Table of calculated maximum gap near the Fermi level and maximum atomic spin moment for point defects in crystals that contain oxygen

The maximum gap near the Fermi level and maximum atomic spin moment reported here for 8 point defects in crystals that contain oxygen are calculated values. They were obtained with SIESTA, using PBEsol. The structures used here were obtained from a previous relaxation with r2SCAN.

```
crystal    crystal structure                                      defect  max. gap near the Fermi level (eV)  max. spin moment of an atom (μB)
CaSO4                   Cmcm                Ca vacancy, cell of 47 atoms                                 6.1                             0.159
Ba3Nb2O8                R-3m                  Ge-doped, cell of 26 atoms                                 4.3                             0.365
Sc2AlGaO6                 R3                  Si-doped, cell of 40 atoms                                 4.2                             0.109
SiO2                P4_12_12                  Pd-doped, cell of 24 atoms                                 2.2                             0.693
MgZnO2                    Cm  Zn vacancy (site 1 of 4), cell of 31 atoms                                 1.9                             0.498
MgZn2O3                   R3  Zn vacancy (site 2 of 2), cell of 23 atoms                                 1.9                             0.401
BaSi6N8O                Imm2                   V-doped, cell of 32 atoms                                 1.5                             0.912
HfSiSn2O8               Immm                Sn vacancy, cell of 23 atoms                                 1.4                             0.542
```

Where the maximum gap near the Fermi level is larger, the maximum atomic spin moment is mostly smaller. Counter to this tendency, the maximum atomic spin moment of Pd-doped SiO2 (0.693 μB) is larger than that of the Zn vacancy in MgZnO2 (0.498 μB), even though the maximum gap near the Fermi level of Pd-doped SiO2 is larger (2.2 eV vs 1.9 eV). The maximum atomic spin moment ranges from 0.109 μB for Si-doped Sc2AlGaO6 to 0.912 μB for V-doped BaSi6N8O. Averaged over the 3 crystals that contain silicon, the maximum atomic spin moment is 0.716 μB. For the other crystals, the average is 0.306 μB.